For this table I ran SevenNet 0.13.0 with SevenNet-l3i5 on 9 crystals of space group R-3m and took their formation energy and volume per atom from the output.

```
crystal     formation energy (eV/atom)  volume per atom (Å³)
K4BeP2                           -0.41                 32.25
LiDy4Cd2Re                       -0.08                 24.59
LiAu3O2                          -0.47                 16.27
NiAu                              0.18                 14.90
CaCN2                            -0.96                 14.85
ScAlCO                           -1.73                 11.80
TiMo4N5                          -0.45                 10.20
Mg4Cu3O7                         -1.69                  9.58
ZrSiO4                           -2.38                  9.55
```

K4BeP2 comes out on top in volume per atom at 32.25 Å³, while ZrSiO4 sits at the bottom with 9.55 Å³. As far as I can see, volume per atom and formation energy tend to rise together here. An exception I noticed is K4BeP2: its volume per atom of 32.25 Å³ is above the 14.90 Å³ of NiAu, but its formation energy, -0.41 eV/atom, is lower than the 0.18 eV/atom I get for NiAu. For the 4 crystals that contain oxygen I get a mean volume per atom of 11.80 Å³, against 19.36 Å³ for all the others. I find almost equal volumes per atom for NiAu and CaCN2, 14.90 Å³ and 14.85 Å³, yet the formation energy is 0.18 eV/atom for one and -0.96 eV/atom for the other.